VASP calculations with PBEsol supplied the density of states near the Fermi level and volume per atom of the 11 crystals of two elements tabulated below. Being fixed by the formula, the mean atomic mass is listed for reference and was not calculated.

| crystal | structure | DOS within 0.2 eV of the Fermi level (states/eV per atom) | mean atomic mass (u) | volume per atom (Å³) |
|---|---|---|---|---|
| Co2Si | antifluorite | 1.4 | 48.65 | 11.797 |
| CoNi2 | fluorite | 1.8 | 58.77 | 12.328 |
| Mo2Si | I4/mcm | 0.8 | 73.33 | 14.255 |
| Ti3Ni | R-3m | 1.3 | 50.57 | 14.918 |
| Al4Cu | Immm | 0.4 | 34.29 | 15.053 |
| GdMn2 | cubic Laves | 1.6 | 89.04 | 15.236 |
| Hf3Ge2 | P4/mbm | 0.7 | 136.15 | 18.362 |
| InAg2 | P6_3/mmc | 0.2 | 110.19 | 18.433 |
| Ag4Te3 | R-3m | 0.5 | 116.33 | 23.443 |
| GaIn3 | Cmmm | 0.4 | 103.55 | 23.670 |
| Sn9C | I-4 | 0.0 | 108.04 | 29.873 |

In most cases, a crystal whose volume per atom is larger has a lower density of states near the Fermi level. GdMn2 runs against this tendency: its volume per atom of 15.236 Å³ is larger than that of Mo2Si (14.255 Å³), yet its density of states near the Fermi level, 1.6 states/eV per atom, is higher than the 0.8 states/eV per atom of Mo2Si. In this set the volume per atom is largest for Sn9C (29.873 Å³) and smallest for Co2Si (11.797 Å³). Similar volume per atom does not imply similar density of states near the Fermi level: Al4Cu (15.053 Å³, 0.4 states/eV per atom) and GdMn2 (15.236 Å³, 1.6 states/eV per atom) show this.